## Maximum atomic spin moment and maximum gap near the Fermi level for a set of point defects in crystals that contain oxygen

This table holds 12 point defects in crystals that contain oxygen. Each row gives the maximum atomic spin moment and maximum gap near the Fermi level, calculated with r2SCAN0 in VASP. All structures are first relaxed with r2SCAN. Only then do we compute the values.

| crystal | crystal structure | defect | max. spin moment of an atom (μB) | max. gap near the Fermi level (eV) |
|---|---|---|---|---|
| BeO | wurtzite | 4.17% P | 0.355 | 5.694 |
| Sc2Ti2O7 | C2/m | 16.7% Mg | 0.190 | 4.853 |
| ScAlO3 | R3c | Ge-doped, cell of 40 atoms | 0.387 | 4.362 |
| TiNiO3 | R-3 | Nb-doped, cell of 40 atoms | 1.757 | 4.274 |
| LaGaO3 | R-3c | Ga vacancy, cell of 29 atoms | 0.446 | 4.239 |
| Li4Nb3Mn3Te2O16 | Cm | Li vacancy (site 1 of 4), cell of 27 atoms | 4.578 | 3.308 |
| HfO2 | P2_1/c | 25% Cd | 0.588 | 3.287 |
| LuScTa2O8 | P2 | Ta vacancy (site 1 of 2), cell of 23 atoms | 0.239 | 3.187 |
| GeO2 | rutile | 6.25% P | 0.452 | 2.919 |
| MgZnO2 | R3m | Zn vacancy, cell of 27 atoms | 0.382 | 2.900 |
| ZrTi3O8 | P2/m | O vacancy (site 2 of 4), cell of 47 atoms | 0.724 | 2.856 |
| BaCu2O2 | I4_1/amd | Cs-doped, cell of 30 atoms | 0.223 | 1.995 |

The maximum atomic spin moment neither rises nor falls in any clear way with the maximum gap near the Fermi level here. The Li vacancy in Li4Nb3Mn3Te2O16 and HfO2 with 25% Cd match closely in maximum gap near the Fermi level, at 3.308 eV and 3.287 eV. In maximum atomic spin moment they differ clearly, with 4.578 μB and 0.588 μB. Cs-doped BaCu2O2 shows the smallest maximum gap near the Fermi level, 1.995 eV. BeO with 4.17% P shows the largest, 5.694 eV.